## Summary of formation energy and mean nearest-neighbour distance in crystals that contain niobium

Using the unnamed code with r2SCAN, we computed the formation energy and mean nearest-neighbour distance of 9 crystals that contain niobium. The table summarizes the results.

\begin{tabular}{lrrr}
\hline
crystal & structure & formation energy (eV/atom) & mean nearest-neighbour distance (Å) \\
\hline
NbAu7 & Im-3m & 0.1933 & 2.8413 \\
Nb8Au & I4/mmm & -0.0716 & 2.8340 \\
NbAl2Pt & I-4m2 & -0.5768 & 2.7006 \\
Nb6As5P & P-62m & -0.8403 & 2.5948 \\
TaNbP2 & Pc & -1.0685 & 2.5322 \\
Ta7NbN8 & P-6m2 & -1.2537 & 2.2037 \\
TaNbCN & I-4m2 & -0.8994 & 2.2034 \\
NbO2 & Pbca & -2.7151 & 2.0557 \\
TaNb2WO8 & Cmm2 & -2.5841 & 1.9980 \\
\hline
\end{tabular}

Broadly, a higher formation energy goes with a larger mean nearest-neighbour distance in this set. Despite a formation energy of -0.8994 eV/atom, higher than the -1.0685 eV/atom of TaNbP2, TaNbCN has a mean nearest-neighbour distance of 2.2034 Å, which is smaller than the 2.5322 Å of TaNbP2. The largest mean nearest-neighbour distance in the table belongs to NbAu7 (2.8413 Å), the smallest to TaNb2WO8 (1.9980 Å).